Calculated maximum shift of a host atom and defect formation energy for point defects in crystals that contain silicon

Each of the 10 point defects in crystals that contain silicon in the table has its maximum shift of a host atom and defect formation energy listed, as calculated with SevenNet-l3i5 in SevenNet.

```
crystal,crystal structure,defect,max. shift of a host atom (Å),defect formation energy (eV)
NiSi2,fluorite,"Si vacancy, cell of 23 atoms",0.0,-0.14
Si13Sn,R3,"Xe interstitial, cell of 43 atoms",1.4,6.47
Si5GeN8,I-4,"N vacancy (next to 1 Ge and 2 Si), cell of 27 atoms",0.4,3.55
Ru4SiGe3,R3,"Ru-on-Si antisite, cell of 32 atoms",0.4,1.86
Si2GeN4,Pm,"Ge-on-Si antisite (site 1 of 4), cell of 28 atoms",0.1,2.46
Si3Ge3N8,P-6,"N interstitial, cell of 29 atoms",0.5,3.94
SiGe7,R3m,"Ge vacancy (site 3 of 3), +1.6% biaxial strain in the (111) plane, cell of 31 atoms",0.4,1.87
Si7Ge3,R3m,"Ge interstitial, cell of 31 atoms",0.2,3.04
Co2NiSi6,P-3m1,"Co interstitial, cell of 37 atoms",0.1,0.31
TiSi2,Fddd,"Si-on-Ti antisite, −3% biaxial strain in the (010) plane, cell of 36 atoms",0.1,1.45
```

The maximum shift of a host atom ranges from 0.0 Å for the Si vacancy in NiSi2 up to 1.4 Å for the Xe interstitial in Si13Sn. There is a tendency for the defect formation energy to be higher in crystals whose maximum shift of a host atom is larger. An exception appears with the Ru-on-Si antisite in Ru4SiGe3 (maximum shift of a host atom 0.4 Å, defect formation energy 1.86 eV) and the Ge-on-Si antisite in Si2GeN4 (maximum shift of a host atom 0.1 Å, defect formation energy 2.46 eV): the crystal with the larger maximum shift of a host atom, the Ru-on-Si antisite in Ru4SiGe3, has the lower defect formation energy. We find a further exception in the Ge vacancy in SiGe7 and the Ge interstitial in Si7Ge3. Here the Ge vacancy in SiGe7 has the larger maximum shift of a host atom, 0.4 Å versus 0.2 Å, while its defect formation energy of 1.87 eV is lower than the value of 3.04 eV for the Ge interstitial in Si7Ge3.

The defects are neutral, and their energies refer to atoms exchanged with the pure elements.